### Crystals that contain cadmium, with onset of strong absorption and Young's modulus

Given below are onset of strong absorption and Young's modulus of 10 crystals that contain cadmium, as calculated with PBEsol using VASP.

\begin{tabular}{lrr}
\hline
crystal & onset of absorption above 10 per μm (eV) & Young's modulus (GPa) \\
\hline
CdTe (P3\_121) & 2.060 & 46.19 \\
CdGeP2 (I-42d) & 1.742 & 94.95 \\
ZnCdC2N4 (R-3m) & 3.904 & 66.69 \\
ZnCdC2N4 (P-3m1) & 3.886 & 67.53 \\
CdS (rock salt) & 2.526 & 99.07 \\
Mg4ZnCdO6 (P-3m1) & 3.703 & 225.38 \\
CdCu2SiTe4 (I-42m) & 1.372 & 60.27 \\
CsCdF3 (cubic perovskite) & 5.417 & 69.82 \\
CdCN2 (R-3m) & 3.870 & 67.20 \\
CdCu2SiSe4 (I-42m) & 1.700 & 67.57 \\
\hline
\end{tabular}

Of all entries, CsCdF3 has the highest onset of strong absorption (5.417 eV) and CdCu2SiTe4 the lowest (1.372 eV). The Young's modulus and the onset of strong absorption vary independently of each other in this set, as far as can be seen.

Calculations like these leave open whether all of the crystals can be made. Some of them are only known on paper.